### Calculated density of states near the Fermi level, distance to the site's neighbours and substitution energy of phosphorus-doped crystals

We calculated the density of states near the Fermi level, distance to the site's neighbours and substitution energy of 11 phosphorus-doped crystals. The method was r2SCAN, and the runs were done in the unnamed code.

```
crystal	crystal structure	defect	DOS within 0.4 eV of the Fermi level (states/eV per atom)	mean distance to neighbours (Å)	substitution energy (eV)
ZrTe	WC type	P-doped, cell of 36 atoms	0.3	2.7614	-0.5
Si5C	C2/m	P-doped, cell of 36 atoms	0.1	1.9440	-1.2
Ti6CN5	C2/m	P-doped, cell of 24 atoms	0.4	2.3009	4.1
Ti3AlC	Pm-3m	P-doped, cell of 35 atoms	0.7	2.2648	1.7
Nb3Se4	P6_3/m	P-doped, cell of 42 atoms	0.4	2.6156	0.1
Si3GeC2	Cmc2_1	P-doped, cell of 24 atoms	0.2	2.2697	-0.5
HfTaNb4N6	Amm2	P-doped, cell of 24 atoms	0.3	2.3719	3.6
Zr3InN2	P6_3/mmc	P-doped, cell of 36 atoms	0.4	2.4770	2.1
Si2Ge2SnC	Cm	P-doped, cell of 36 atoms	0.1	2.4478	-2.5
Si2Ge5Sn	P3m1	P-doped, cell of 32 atoms	0.1	2.4258	0.1
Cu3SbSe4	I-42m	P-doped, cell of 32 atoms	0.3	2.3286	0.5
```

In the table, P-doped ZrTe has the largest distance to the site's neighbours. That value is 2.7614 Å. At the other end sits P-doped Si5C, with 1.9440 Å. For these crystals, the density of states near the Fermi level and the distance to the site's neighbours show no clear link.